## Calculated density and band gap for crystals that contain sodium

The table lists the density and band gap of 10 crystals that contain sodium, calculated with PBEsol in VASP 6.6.1.

| crystal | structure | density (g/cm³) | band gap (eV) |
|---|---|---|---|
| NaAgBi2O6 | R3 | 7.4 | 0.000 |
| NaHgAs | P4/nmm | 7.0 | 0.000 |
| NaMo2O4 | I4_1/amd | 5.8 | 0.000 |
| NaScRu2O6 | I-42m | 5.6 | 0.000 |
| NaCaSb | P4/nmm | 3.0 | 0.931 |
| Na3BrO | Pm-3m | 2.9 | 1.906 |
| KNa2SbS4 | I-42m | 2.9 | 1.928 |
| K3NaCr2O8 | P-3m1 | 2.8 | 2.954 |
| Na4AsF | R-3m | 2.5 | 0.000 |
| Na4Cl3F | Pm-3m | 2.2 | 4.996 |

The density ranges from 2.2 g/cm³ for Na4Cl3F to 7.4 g/cm³ for NaAgBi2O6. Ranked by density, the crystals largely fall in the reverse order in band gap, but the match is not exact. NaCaSb is an exception to this: its density is higher than that of Na4AsF (3.0 g/cm³ against 2.5 g/cm³), yet its band gap is larger (0.931 eV against 0.000 eV).